Results for mercury-doped crystals: substitution energy, change in volume per atom and distance to the site's neighbours

This table contains substitution energy, change in volume per atom and distance to the site's neighbours of 10 mercury-doped crystals, computed at the SevenNet-l3i5 level with SevenNet 0.13.0.

| crystal | crystal structure | defect | substitution energy (eV) | change in volume (%) | mean distance to neighbours (Å) |
|---|---|---|---|---|---|
| BaMg2Tl | Heusler | Hg-doped, cell of 32 atoms | -0.1 | -0.926 | 3.27 |
| Li2CdPb | Heusler | Hg-doped, cell of 32 atoms | -0.1 | 0.295 | 2.93 |
| AlCu | C2/m | Hg-doped, cell of 30 atoms | 0.7 | 1.798 | 2.83 |
| AlInAsP | R3m | Hg-doped, cell of 28 atoms | 0.9 | -0.383 | 2.58 |
| TiAl6Mo | P4/mmm | Hg-doped, cell of 32 atoms | 1.2 | 1.203 | 2.85 |
| Al2GaAsP2 | P3m1 | Hg-doped, cell of 24 atoms | 1.8 | 1.556 | 2.60 |
| ScAlInN3 | P3m1 | Hg-doped, cell of 36 atoms | 2.9 | 0.393 | 2.25 |
| AlRu | CsCl type | Hg-doped, cell of 32 atoms | 3.2 | 2.067 | 2.71 |
| LiZnN | half-Heusler | Hg-doped, cell of 48 atoms | 4.5 | 4.289 | 2.39 |
| InGaZnO4 | R3m | Hg-doped, cell of 28 atoms | 5.2 | 3.969 | 2.19 |

Crystals with a higher substitution energy mostly have a smaller distance to the site's neighbours. One exception is given by Hg-doped AlRu and Hg-doped AlInAsP, with values of substitution energy of 3.2 eV and 0.9 eV and values of distance to the site's neighbours of 2.71 Å and 2.58 Å. Here the crystal with the higher substitution energy, Hg-doped AlRu, has the larger distance to the site's neighbours.

All defects are taken as neutral. Their energies refer to atoms exchanged with the pure elements.